The 11 crystals of four elements in the table below were treated with PBEsol in VASP 6.6.1, and their calculated static permittivity and Poisson's ratio are listed. Whether all of these crystals can be prepared is not something the present calculations can decide, and several exist only on paper.

| crystal | structure | static relative permittivity | Poisson's ratio |
|---|---|---|---|
| GaBP2O8 | P-4 | 5.2 | 0.2129 |
| ScAlInN3 | P3m1 | 33.8 | 0.2510 |
| Mg4ZrSnO8 | P2/m | 14.0 | 0.2594 |
| NbAg3Te3Se | R3m | 8.1 | 0.2847 |
| Zn2InPN4 | I-4 | 11.3 | 0.2932 |
| MgAlGaO4 | Imma | 9.2 | 0.2936 |
| MgAlInO4 | R3m | 8.9 | 0.3224 |
| ScGaIn2O6 | P-6m2 | 14.7 | 0.3303 |
| SrMgFeH6 | F-43m | 19.9 | 0.3424 |
| La2MgSiO6 | R-3 | 24.7 | 0.3505 |
| Mg4Te2SeS | Pm | 8.0 | 0.3604 |

Of the crystals considered, Mg4Te2SeS has the highest Poisson's ratio, at 0.3604, whereas GaBP2O8, at 0.2129, has the lowest. Within this set, the static permittivity does not vary with the Poisson's ratio in any systematic way. Averaged over the 6 crystals that contain magnesium, the Poisson's ratio is 0.3215. For the other crystals the mean is 0.2744.